# Computed values for crystals of space group Pmn2_1 that contain carbon: mean nearest-neighbour distance and lattice parameter c

With PET-OMat-S in UPET, the mean nearest-neighbour distance and lattice parameter c were calculated for 10 crystals of space group Pmn2_1 that contain carbon. The results are listed in the table. The column of mean atomic mass comes from the formula, not from the calculations.

```
crystal  mean nearest-neighbour distance (Å)  mean atomic mass (u)  c (Å)
SiCN2                                   1.55                    17  6.195
Si3C                                    1.93                    24  6.082
Ru2B3C                                  1.88                    41  4.607
CdGeB2C                                 1.95                    44  4.654
Si2SnC                                  2.09                    47  5.285
Co2SeC                                  2.00                    52  5.263
Os2B3C                                  1.87                    71  4.639
GeSn2C                                  2.33                    81  5.616
VWC                                     2.05                    82  4.628
Hf2SiC                                  2.36                    99  5.681
```

Of all entries, the lattice parameter c of SiCN2 is largest (6.195 Å). That of Ru2B3C is smallest (4.607 Å). For these crystals, the lattice parameter c cannot be told from the mean atomic mass. No clear relation is found.